# Calculated lattice parameter a and density of states near the Fermi level for crystals with the fluorite structure

The table lists the lattice parameter a and density of states near the Fermi level of 6 crystals with the fluorite structure, calculated with rev-vdW-DF2 in CP2K.

```
crystal  a (Å)  DOS within 0.2 eV of the Fermi level (states/eV per atom)
SnO2      5.19                                                       0.20
LaH2      5.64                                                       0.29
TiH2      4.40                                                       0.58
ScCl2     6.33                                                       1.87
ScI2      7.34                                                       1.95
ScBr2     6.75                                                       1.99
```

In most cases, a crystal with a larger lattice parameter a also has a higher density of states near the Fermi level. Against this tendency, SnO2 has a larger lattice parameter a than TiH2 (5.19 Å against 4.40 Å) and still a lower density of states near the Fermi level (0.20 states/eV per atom against 0.58 states/eV per atom). Grouping the crystals helps here: the 3 that contain scandium have a mean density of states near the Fermi level of 1.94 states/eV per atom, the rest a mean of 0.36 states/eV per atom.